Using VASP at the mBJ level, I obtained the minimum direct gaps for 11 crystals that contain indium, as tabulated below. For the crystal structures, I relied on a prior relaxation performed with HSE06. The mean atomic mass is taken from the formula of each crystal and does not come from the computations.

\begin{tabular}{lrrr}
\hline
crystal & structure & minimum direct gap (eV) & mean atomic mass (u) \\
\hline
YSc2InN4 & P4mm & 1.4 & 43.7 \\
NbInO4 & P2/c & 4.4 & 45.3 \\
Sc2GaInN4 & P4mm & 1.5 & 41.3 \\
LaInO3 & cubic perovskite & 1.8 & 60.3 \\
Al4InSb4P & I-4 & 2.0 & 74.1 \\
In2O3 & R-3c & 3.2 & 55.5 \\
InB4Sb4P & I-4 & 1.5 & 67.6 \\
GaInCu2S4 & I-42m & 0.9 & 55.0 \\
InGaZnO4 & R3m & 2.9 & 44.8 \\
Ga4InSb4P & I-4 & 0.9 & 91.2 \\
Sc2AlInN4 & P4mm & 1.4 & 36.0 \\
\hline
\end{tabular}

I find a mean minimum direct gap of 3.1 eV for the 4 crystals that contain oxygen, and of 1.4 eV for all others. In these data, knowing the minimum direct gap of a crystal says little about its mean atomic mass.